This table gives calculated values of the maximum atomic spin moment, volume per atom and formation energy for 15 crystals that contain antimony. The calculations were carried out with PBE in VASP. The column for mean atomic mass comes from the chemical formula alone and not from the calculations.

| crystal | structure | mean atomic mass (u) | max. spin moment of an atom (μB) | volume per atom (Å³) | formation energy (eV/atom) |
|---|---|---|---|---|---|
| Sr3FeSn2Sb | Cmce | 96.8 | 2.48 | 33.8 | −0.43 |
| RbKNiSb2 | Cmcm | 85.4 | 0.00 | 33.2 | −0.35 |
| RbCaMn4Sb4 | P4/mmm | 83.2 | 3.53 | 26.2 | −0.21 |
| Co3NiSb12 | R-3 | 106.0 | 0.00 | 23.9 | −0.17 |
| LaFe4Sb12 | Im-3 | 107.3 | 0.32 | 22.8 | −0.23 |
| Y3Ni3Sb4 | I-43d | 93.0 | 0.00 | 21.4 | −0.81 |
| Hf10VSb5 | I422 | 152.8 | 0.00 | 21.3 | −0.42 |
| Hf10MnSb5 | I422 | 153.0 | 1.93 | 21.1 | −0.44 |
| Y3Co6Sb5 | Pmmn | 87.8 | 1.24 | 18.6 | −0.47 |
| Ti5CoSb2 | I4/mcm | 67.7 | 0.00 | 17.4 | −0.45 |
| Ti5Co4Sb4 | R3m | 74.0 | 1.25 | 16.8 | −0.46 |
| Fe4SbAs | F-43m | 70.0 | 2.55 | 14.8 | 0.03 |
| Co4SiSb2 | I4/mcm | 72.5 | 0.42 | 14.2 | −0.15 |
| Fe2SbAsO6 | R3m | 40.4 | 4.00 | 14.0 | −1.14 |
| Co7Sb2P5 | Cmc2_1 | 57.9 | 0.00 | 13.3 | −0.40 |

Although Hf10VSb5 and Hf10MnSb5 are almost equal in mean atomic mass, at 152.8 u and 153.0 u, their maximum atomic spin moment differs markedly: 0.00 μB against 1.93 μB. In this table, the mean atomic mass and the maximum atomic spin moment show no clear relation to each other. Of the crystals listed, 4 contain iron. Their mean maximum atomic spin moment is 2.34 μB, while the mean for all others is 0.76 μB. Volumes calculated with PBE tend to be slightly larger than measured values, which makes the resulting densities slightly too low.